**Results for crystals of three elements: density of states near the Fermi level, mean nearest-neighbour distance and band gap**

Using VASP with SCAN, I calculated the density of states near the Fermi level, mean nearest-neighbour distance and band gap of 10 crystals of three elements, and these are the values.

| crystal | DOS within 0.2 eV of the Fermi level (states/eV per atom) | mean nearest-neighbour distance (Å) | band gap (eV) |
|---|---|---|---|
| CuScO2 (P4/mmm) | 0.29 | 2.03 | 0.0 |
| Li6SeC (P-6m2) | 0.08 | 2.18 | 0.0 |
| Hf3TiN4 (P4/mmm) | 0.34 | 2.18 | 0.0 |
| Ge2Sn5C3 (P3m1) | 0.17 | 2.35 | 0.0 |
| Zr2CS (P6_3/mmc) | 0.19 | 2.41 | 0.0 |
| Zr5Al2C3 (R-3m) | 0.26 | 2.44 | 0.0 |
| TiAl5Co (P4/mmm) | 0.36 | 2.51 | 0.0 |
| TaNiSi2 (I4/mmm) | 0.69 | 2.56 | 0.0 |
| TiNbSi2 (Pmmm) | 0.51 | 2.59 | 0.0 |
| KNbS3 (cubic perovskite) | 0.38 | 2.62 | 0.0 |

Crystals with a higher density of states near the Fermi level mostly have a larger mean nearest-neighbour distance as well. Compared with Ge2Sn5C3, CuScO2 has a higher density of states near the Fermi level (0.29 states/eV per atom against 0.17 states/eV per atom) and still a mean nearest-neighbour distance that is smaller (2.03 Å against 2.35 Å). I also see the tendency broken for Hf3TiN4 against Zr2CS. With 0.34 states/eV per atom, Hf3TiN4 has a higher density of states near the Fermi level than Zr2CS (0.19 states/eV per atom), while its mean nearest-neighbour distance (2.18 Å) is smaller than that of Zr2CS (2.41 Å). The largest mean nearest-neighbour distance I found is that of KNbS3 (2.62 Å). The smallest mean nearest-neighbour distance is that of CuScO2 (2.03 Å).